## Results for crystals of three elements: Fermi velocities

Below are Fermi velocities for 8 crystals of three elements. These are calculated values, obtained with PBE+U in GPAW. The crystal structures were relaxed beforehand with PBEsol. The mean atomic mass is not a calculated result. It follows from the formula.

| crystal | structure | mean atomic mass (u) | mean Fermi velocity (×10⁵ m/s) |
|---|---|---|---|
| CoPdO2 | R-3m | 49 | 2.02 |
| Ni2NF | R3m | 38 | 3.05 |
| InCuO2 | P3m1 | 53 | 1.97 |
| Co2NF | R3m | 38 | 3.20 |
| ZnCuO2 | R3m | 40 | 2.70 |
| CuBiO2 | P4mm | 76 | 5.26 |
| PtSnO2 | R-3m | 86 | 4.96 |
| ZnCuO2 | P3m1 | 40 | 2.58 |

The Fermi velocity ranges from 1.97 ×10⁵ m/s for InCuO2 to 5.26 ×10⁵ m/s for CuBiO2. The mean atomic mass does not follow the Fermi velocity in any clear way in these data.